**On the mean nearest-neighbour distance and minimum direct gap of crystals that contain hydrogen**

For 14 crystals that contain hydrogen, the table gives the mean nearest-neighbour distance and minimum direct gap. The values come from calculations with r2SCAN, carried out in GPAW 26.7.0. The mean atomic mass is not a result of the calculations. It follows directly from the formula.

```
crystal,structure,mean nearest-neighbour distance (Å),minimum direct gap (eV),mean atomic mass (u)
NaH,rock salt,2.3972,5.3,12.0
Ca2FeH6,Fm-3m,1.7913,2.0,15.8
NaAlH4,I4_1/a,1.7508,5.3,9.0
CsH,CsCl type,3.3064,3.2,67.0
SrH2,fluorite,2.5397,3.3,29.9
CsKSnH6O6,R3,1.2952,4.4,26.2
MgHF,P4/nmm,2.0986,2.0,14.8
KMgScH6,P-6m2,2.1063,1.7,12.7
SrHF,half-Heusler,2.5173,5.1,35.9
ZnH2,rutile,1.8189,2.4,22.5
KH,rock salt,2.8195,3.9,20.1
MgH4Cl2O2,C2/m,1.3703,6.1,14.6
MgH2,Pa-3,1.9554,3.9,8.8
BaHF,half-Heusler,2.7102,4.1,52.4
```

No clear trend links the mean nearest-neighbour distance to the minimum direct gap here. Of all crystals in the table, MgH4Cl2O2 has the largest minimum direct gap, at 6.1 eV. The smallest minimum direct gap belongs to KMgScH6, at 1.7 eV.